**Elastic constant C33 and maximum zone-centre phonon frequency without LO shift calculated for crystals of space group I4/mmm**

The table below gives the elastic constant C33 and maximum zone-centre phonon frequency without LO shift for 7 crystals of space group I4/mmm. All values were obtained from PBEsol calculations carried out in the unnamed code.

| crystal | C33 (GPa) | max. phonon at Γ, no LO shift (cm⁻¹) |
|---|---|---|
| AgPdSn | 151.0 | 189 |
| NbMo2 | 422.8 | 261 |
| TaV6 | 282.3 | 275 |
| TiMo8 | 464.6 | 284 |
| Al3Fe4 | 189.5 | 378 |
| ZrHf3N4 | 617.4 | 525 |
| ZrV2C3 | 593.0 | 719 |

For the majority of entries, a crystal whose maximum zone-centre phonon frequency without LO shift is higher than that of another also has a higher elastic constant C33. This trend is not without exceptions. Al3Fe4 has a higher maximum zone-centre phonon frequency without LO shift than NbMo2 (378 cm⁻¹ against 261 cm⁻¹), yet its elastic constant C33 is lower (189.5 GPa against 422.8 GPa).